GPAW calculations at the PBEsol level provide the formation energies listed here for 16 crystals that contain carbon. The mean atomic mass is not a calculated result but follows from the formula.

```
crystal     structure  formation energy (eV/atom)  mean atomic mass (u)
Pb3C            P-4m2                        0.87                   158
Ta5VC4          P-3m1                       -0.34                   100
Nb2C            Fd-3m                       -0.48                    66
Ta3Al3C5     P6_3/mmc                       -0.31                    62
Si6GeSn4C          C2                        0.27                    61
ZrC         rock salt                       -0.95                    52
NbSi2Ge2C        P3m1                        0.22                    51
Si7Ge3SnC          Cm                        0.22                    45
TiNbAlC          P3m1                       -0.69                    45
ZrSi7Ge4C4       P3m1                        0.22                    39
Sc6AlGaC2      P4/mmm                       -0.67                    39
Si8Ge5C3           Pm                        0.47                    39
Ti3C2        P6_3/mmc                       -0.76                    34
NbBC2            P3m1                        0.58                    32
MoSi2C3        P6_3mc                        0.12                    31
Si3CO8             C2                       -2.28                    19
```

There is no clear link between formation energy and mean atomic mass among these crystals. The 5 crystals that contain germanium have a mean formation energy of 0.28 eV/atom, the others one of -0.45 eV/atom.